Computed density of states near the Fermi level and substitution energy for sulfur-doped crystals

We calculated the density of states near the Fermi level and substitution energy of 10 sulfur-doped crystals with PBEsol, running the calculations in VASP. The table gathers the results.

```
crystal,crystal structure,defect,DOS within 0.4 eV of the Fermi level (states/eV per atom),substitution energy (eV)
TiN,I4/mmm,"S-doped, +0.75% biaxial strain in the (001) plane, cell of 32 atoms",0.41,2.971
CdSnSb2,R3m,"S-doped, cell of 28 atoms",0.30,0.011
MnN,zinc blende,"S-doped, cell of 32 atoms",0.96,0.762
W2MoN3,P-6m2,"S-doped, cell of 24 atoms",0.53,2.304
Ta2NbC3,Immm,"S-doped, cell of 30 atoms",0.35,0.924
Ti3Se4,P6_3/m,"S-doped, cell of 28 atoms",0.56,-0.420
Zr4C3N,R-3m,"S-doped, cell of 32 atoms",0.19,1.509
WMoN2,P3m1,"S-doped, cell of 32 atoms",0.41,1.997
Si3GeC,Cm,"S-doped, cell of 30 atoms",0.14,-0.552
TaNb2N3,Cm,"S-doped, cell of 36 atoms",0.09,2.338
```

For substitution energy and density of states near the Fermi level, this table shows no clear relation. Of all the crystals listed, S-doped MnN has the highest density of states near the Fermi level and S-doped TaNb2N3 the lowest density of states near the Fermi level, with 0.96 states/eV per atom and 0.09 states/eV per atom.

Each defect is neutral, and its energy is for atoms exchanged with the pure elements.